Each row of the table corresponds to one of 10 point defects in crystals that contain tungsten and gives its distance to the site's neighbours and change in volume per atom. The values were calculated with PBE+D3(BJ) using GPAW.

```json
[
  {"crystal": "W2TeS3", "crystal structure": "P3m1", "defect": "P-doped, cell of 24 atoms", "mean distance to neighbours (Å)": 2.4397, "change in volume (%)": -0.7},
  {"crystal": "W3MoSe5S3", "crystal structure": "P3m1", "defect": "Bi-doped, cell of 36 atoms", "mean distance to neighbours (Å)": 2.8791, "change in volume (%)": 1.3},
  {"crystal": "TaWSeS3", "crystal structure": "P3m1", "defect": "Sb-doped, cell of 24 atoms", "mean distance to neighbours (Å)": 2.6696, "change in volume (%)": 2.2},
  {"crystal": "WMoSe3S", "crystal structure": "P3m1", "defect": "25% Nb", "mean distance to neighbours (Å)": 2.5629, "change in volume (%)": 0.6},
  {"crystal": "WMoS4", "crystal structure": "P-6m2", "defect": "Nb-doped, cell of 24 atoms", "mean distance to neighbours (Å)": 2.4341, "change in volume (%)": 0.3},
  {"crystal": "VWS4", "crystal structure": "P-6m2", "defect": "25% P", "mean distance to neighbours (Å)": 2.4335, "change in volume (%)": -2.7},
  {"crystal": "NbWTe2Se2", "crystal structure": "P-6m2", "defect": "Sb-doped, cell of 24 atoms", "mean distance to neighbours (Å)": 2.9539, "change in volume (%)": 2.9},
  {"crystal": "W2TeSe3", "crystal structure": "Pmn2_1", "defect": "16.7% I", "mean distance to neighbours (Å)": 2.8210, "change in volume (%)": 3.3},
  {"crystal": "NbWSeS3", "crystal structure": "P3m1", "defect": "16.7% As", "mean distance to neighbours (Å)": 2.5818, "change in volume (%)": 0.2},
  {"crystal": "W3MoSe3S5", "crystal structure": "P3m1", "defect": "Sb-doped, cell of 36 atoms", "mean distance to neighbours (Å)": 2.7729, "change in volume (%)": 0.5}
]
```

As a rule, though not without exceptions, the crystals whose change in volume per atom is larger are also those whose distance to the site's neighbours is larger. An example that runs the other way is Sb-doped TaWSeS3, whose change in volume per atom of 2.2 % is larger than the 1.3 % of Bi-doped W3MoSe5S3, while its distance to the site's neighbours, 2.6696 Å, is smaller than the 2.8791 Å found for Bi-doped W3MoSe5S3.

Averaged over the 7 crystals that contain selenium, the change in volume per atom is 1.6 %. For the remaining crystals the mean is -1.0 %. The change in volume per atom ranges from -2.7 % for VWS4 with 25% P up to 3.3 % for W2TeSe3 with 16.7% I.